The table below lists the outward shift of the neighbours, maximum shift of a host atom and defect formation energy of 18 titanium vacancies, all calculated with SevenNet-l3i5 in SevenNet.

| crystal | crystal structure | defect | mean outward shift of neighbours (Å) | max. shift of a host atom (Å) | defect formation energy (eV) |
|---|---|---|---|---|---|
| LiTi2O4 | spinel | Ti vacancy, cell of 27 atoms | 0.20 | 0.28 | 3.156 |
| TiTaC2 | Pmm2 | Ti vacancy, cell of 31 atoms | 0.17 | 0.27 | 5.385 |
| SrTiO3 | I4/mcm | Ti vacancy, cell of 39 atoms | 0.11 | 0.17 | 14.310 |
| ZrTiN2 | Pmmn | Ti vacancy, cell of 31 atoms | 0.10 | 0.13 | 3.278 |
| Ti2CN | P-3m1 | Ti vacancy (next to 3 C and 3 N), cell of 47 atoms | 0.10 | 0.11 | 6.076 |
| ZrTi2O | Cmmm | Ti vacancy, cell of 31 atoms | 0.10 | 0.11 | 1.729 |
| HfTi3N4 | Pm-3m | Ti vacancy, cell of 31 atoms | 0.09 | 0.10 | 2.985 |
| Hf2TiNb3N6 | P3m1 | Ti vacancy, cell of 47 atoms | 0.08 | 0.11 | 3.643 |
| Hf2Ti2C3N | R-3m | Ti vacancy, cell of 31 atoms | 0.08 | 0.08 | 7.420 |
| HfTiB2 | P2_1/m | Ti vacancy, cell of 31 atoms | 0.06 | 0.11 | 4.108 |
| TiNi4Mo | F-43m | Ti vacancy, cell of 23 atoms | 0.02 | 0.02 | 3.392 |
| Zr3Ti2Si3 | P6_3/mcm | Ti vacancy, cell of 31 atoms | 0.00 | 0.13 | 2.969 |
| Ti5Si3 | P6_3/mcm | Ti vacancy (15-fold site), cell of 31 atoms | 0.00 | 0.09 | 2.034 |
| TiTaNi4 | F-43m | Ti vacancy, cell of 23 atoms | 0.00 | 0.12 | 2.268 |
| TiCoSi | P-62m | Ti vacancy, cell of 26 atoms | -0.03 | 0.26 | 2.875 |
| TiAlGa | I4_1md | Ti vacancy (next to 6 Al, 4 Ga and 2 Ti), cell of 23 atoms | -0.03 | 0.09 | 1.790 |
| HfTiPb2O6 | P4mm | Ti vacancy, cell of 39 atoms | -0.14 | 1.56 | 11.703 |
| Ti3IrSi4 | Pmc2_1 | Ti vacancy (site 3 of 3), cell of 31 atoms | -0.20 | 0.42 | 2.291 |

The maximum shift of a host atom spans from 0.02 Å for the Ti vacancy in TiNi4Mo to 1.56 Å for the Ti vacancy in HfTiPb2O6. For these crystals, the maximum shift of a host atom and the defect formation energy seem to vary independently of each other. If we split the table, the 4 crystals that contain oxygen come to a mean maximum shift of a host atom of 0.53 Å, compared with 0.15 Å for the others. Each defect is neutral, and its energy is computed for atoms exchanged with the pure elements.